Below are 11 films that contain selenium with their minimum direct gap and ionisation energy. Each value was calculated in SIESTA with LDA. The structures used here come from an earlier relaxation with PBEsol.

```
crystal             crystal structure    film  minimum direct gap (eV)  ionisation energy (eV)
Zn2SeS(010)                        Cm   5.8 Å                     2.80                   6.123
Zn2Cd3Se2S3(11-20)                R3m   4.1 Å                     2.41                   6.192
MgCdSe2(11-20)                   P3m1   6.4 Å                     2.26                   6.180
ZnCd3Se2S2(010)                    Cm   8.3 Å                     1.94                   6.096
ZnCdSe2(010)                       Cm   8.3 Å                     1.85                   5.959
Cd2TeSe(11-20)                   P3m1   8.9 Å                     1.60                   5.697
GeSnSeS(11-20)                    R3m   4.0 Å                     1.41                   4.939
InCuSe2(110)                    I-42d   6.1 Å                     1.02                   5.338
Hg3Te2Se(11-20)                  P3m1   9.0 Å                     0.87                   5.196
Hg4TeSeS2(010)                     Cm  10.8 Å                     0.68                   5.319
TeSe5(100)                         C2  15.8 Å                     0.55                   5.642
```

In most cases, the ionisation energy is higher where the minimum direct gap is larger. This is a tendency, not a rule. Compare GeSnSeS(11-20) and TeSe5(100). GeSnSeS(11-20) has the larger minimum direct gap, 1.41 eV against 0.55 eV. But its ionisation energy is lower, 4.939 eV against 5.642 eV. Among these crystals, the minimum direct gap of Zn2SeS(010) is largest, at 2.80 eV. The minimum direct gap of TeSe5(100) is smallest, at 0.55 eV.